# Computed band gaps for crystals of space group Cc

This table gives calculated values, not measured ones: the band gaps of 8 crystals of space group Cc, obtained with PBE in GPAW. Before these calculations, we relax all crystal structures with r2SCAN. The mean atomic mass column derives from the formula of each crystal, not from the calculations.

```
crystal    band gap (eV)  mean atomic mass (u)
AlGaInAs3            0.7                 72.72
SiGeSnS6             1.7                 45.75
SnSeS                1.6                 76.58
YZnSiN3              2.2                 37.40
GeO2                 3.6                 34.88
SnO2                 2.3                 50.24
Si3Ge3N8             3.5                 29.59
Si5GeN8              4.3                 23.22
```

- Where the band gap is larger, the mean atomic mass is mostly lower.
- SnSeS departs from this tendency: its band gap is larger than that of AlGaInAs3 (1.6 eV against 0.7 eV), yet its mean atomic mass is higher (76.58 u against 72.72 u).
- AlGaInAs3 marks the lower end of the band gap values with 0.7 eV, and Si5GeN8 the upper end with 4.3 eV.
- Among the 4 crystals that contain germanium, the mean band gap is 3.3 eV, against 1.7 eV for all other entries.